Calculated lattice parameter a, transverse speed of sound, elastic constant C33 and elastic constant C13 of crystals of space group P3m1 that contain tellurium

What follows is a table of lattice parameter a, transverse speed of sound, elastic constant C33 and elastic constant C13 for 10 crystals of space group P3m1 that contain tellurium, computed with UPET at the PET-OMat-S level.

```
crystal      a (Å)  transverse speed of sound (km/s)  C33 (GPa)  C13 (GPa)
Ge3TeSeS     3.989                               1.9         32       25.1
HgPbTeSe     4.728                               0.7         37       26.2
MgHg5Te3Se3  4.546                               1.4         60       23.8
Hg3Te2S      4.562                               1.3         63       24.6
Hg3TeSe2     4.531                               1.3         65       23.9
MgZn2Hg3Te6  4.574                               1.5         69       20.2
Cd6TeSe4S    4.404                               1.7         74       28.9
AlAuTe2      4.502                               1.2         75       22.2
Zn2Cd2Te3Se  4.444                               1.7         77       25.1
Zn4TeS3      3.979                               2.5        117       34.8
```

Among the crystals listed, the largest lattice parameter a belongs to HgPbTeSe (4.728 Å) and the smallest lattice parameter a to Zn4TeS3 (3.979 Å). The transverse speeds of sound and lattice parameters a in the table broadly move in opposite directions, so that a crystal with a higher transverse speed of sound usually has a smaller lattice parameter a. One departure from this trend is MgZn2Hg3Te6: its transverse speed of sound of 1.5 km/s is higher than that of AlAuTe2 (1.2 km/s), yet its lattice parameter a, 4.574 Å, is larger than the 4.502 Å of AlAuTe2. For the 5 crystals that contain mercury, the mean lattice parameter a comes to 4.588 Å, against 4.264 Å for the other entries.